The table below lists the maximum zone-centre phonon frequency without LO shift, volume per atom, minimum direct gap and minimum optical phonon frequency of 8 crystals of two elements, calculated with PBE in VASP.

\begin{tabular}{lrrrrr}
\hline
crystal & structure & max. phonon at Γ, no LO shift (cm⁻¹) & volume per atom (Å³) & minimum direct gap (eV) & min. optical phonon at Γ (cm⁻¹) \\
\hline
GeO2 & Pa-3 & 658 & 9.027 & 0.8 & 172.30 \\
TeO3 & R-3c & 764 & 12.174 & 1.2 & 193.84 \\
NaO & P-62m & 828 & 12.826 & 2.2 & 137.94 \\
SiO2 & P6\_322 & 1226 & 16.284 & 5.5 & -43.28 \\
ZnS2 & Pa-3 & 480 & 17.972 & 1.8 & 74.02 \\
Si7Ge & Pmm2 & 494 & 20.787 & 0.7 & 111.43 \\
Si5Ge3 & Cmm2 & 472 & 21.532 & 0.4 & 89.49 \\
ZnTe & P6\_3mc & 186 & 29.549 & 1.1 & 35.71 \\
\hline
\end{tabular}

SiO2 has the largest minimum direct gap, 5.5 eV, and Si5Ge3 the smallest, 0.4 eV. Where the maximum zone-centre phonon frequency without LO shift is higher, the minimum direct gap is usually larger too.

One pair that goes against it is GeO2 (maximum zone-centre phonon frequency without LO shift 658 cm⁻¹, minimum direct gap 0.8 eV) and ZnS2 (maximum zone-centre phonon frequency without LO shift 480 cm⁻¹, minimum direct gap 1.8 eV). GeO2 has the higher maximum zone-centre phonon frequency without LO shift, yet its minimum direct gap is smaller. Take one more pair, Si7Ge and ZnTe. The maximum zone-centre phonon frequency without LO shift is 494 cm⁻¹ for Si7Ge and 186 cm⁻¹ for ZnTe, so Si7Ge has the higher maximum zone-centre phonon frequency without LO shift. Still, the minimum direct gap of Si7Ge (0.7 eV) is smaller than that of ZnTe (1.1 eV). Negative entries here are imaginary frequencies written as negative numbers. Each one shows that the structure is not stable in this form.